**Mean nearest-neighbour distance, density of states near the Fermi level and density across crystals of two elements**

Logged here are 12 crystals of two elements with their mean nearest-neighbour distance, density of states near the Fermi level and density, computed at the SOGGA level using VASP 6.6.1. Unlike the other columns, the mean atomic mass is not a computed quantity but follows from the formula.

```
crystal           mean nearest-neighbour distance (Å)  DOS within 0.2 eV of the Fermi level (states/eV per atom)  mean atomic mass (u)  density (g/cm³)
TaPt5 (C2/m)                                     2.73                                                       0.67                192.73           21.195
TaAg5 (C2/m)                                     2.78                                                       0.39                120.05           12.105
TaCo5 (C2/m)                                     2.42                                                       1.15                 79.27           11.736
ZrPb2 (Cmcm)                                     3.07                                                       0.37                168.54           11.519
TiPd (Pmma)                                      2.70                                                       1.18                 77.14            8.569
CdO (rock salt)                                  2.35                                                       0.25                 64.20            8.241
ZrSn2 (Cmcm)                                     2.95                                                       0.36                109.55            8.227
CoO (rock salt)                                  2.07                                                       1.97                 37.47            6.966
MnSe (NiAs type)                                 2.57                                                       0.80                 66.95            6.592
Ti5Se4 (I4/m)                                    2.58                                                       0.71                 61.69            5.925
ZrSi (Cmcm)                                      2.57                                                       0.28                 59.65            5.782
TiSi (Cmcm)                                      2.45                                                       0.37                 37.98            4.380
```

No obvious pattern links the density of states near the Fermi level of these crystals to their mean nearest-neighbour distance. Mean density of states near the Fermi level: 0.34 states/eV per atom for the 3 crystals that contain zirconium, 0.83 states/eV per atom for all the others.